### The effective electron mass, volume per atom and band gap of crystals of space group P4mm

This table holds calculated values of the effective electron mass, volume per atom and band gap for 10 crystals of space group P4mm, obtained with PBE+D3(BJ) in VASP. The mean atomic mass is given by the formula and is not a calculated result.

| crystal | mean atomic mass (u) | electron mass (mₑ) | volume per atom (Å³) | band gap (eV) |
|---|---|---|---|---|
| MgSn5O6 | 59.49 | 0.34 | 17.34 | 0.5 |
| MgHfO3 | 50.16 | 0.40 | 13.63 | 2.0 |
| ZrCdBr2O2 | 65.91 | 0.41 | 19.05 | 1.3 |
| Ca2CdSnCl8 | 49.57 | 0.45 | 27.29 | 1.9 |
| KYTaBiO6 | 61.39 | 0.45 | 15.03 | 1.5 |
| MgZrO3 | 32.71 | 0.46 | 14.26 | 2.4 |
| TiHgBi2O6 | 76.24 | 0.62 | 15.26 | 1.9 |
| Ba2SnPbF8 | 62.71 | 0.64 | 17.83 | 3.4 |
| Ca2SnPbF8 | 46.50 | 0.66 | 15.43 | 3.4 |
| SrCa2SnF8 | 36.54 | 1.30 | 15.45 | 3.8 |

Where the effective electron mass is larger, the band gap is mostly larger too. An exception is KYTaBiO6: its effective electron mass of 0.45 mₑ is larger than that of MgHfO3 (0.40 mₑ), while its band gap of 1.5 eV is smaller than that of MgHfO3 (2.0 eV).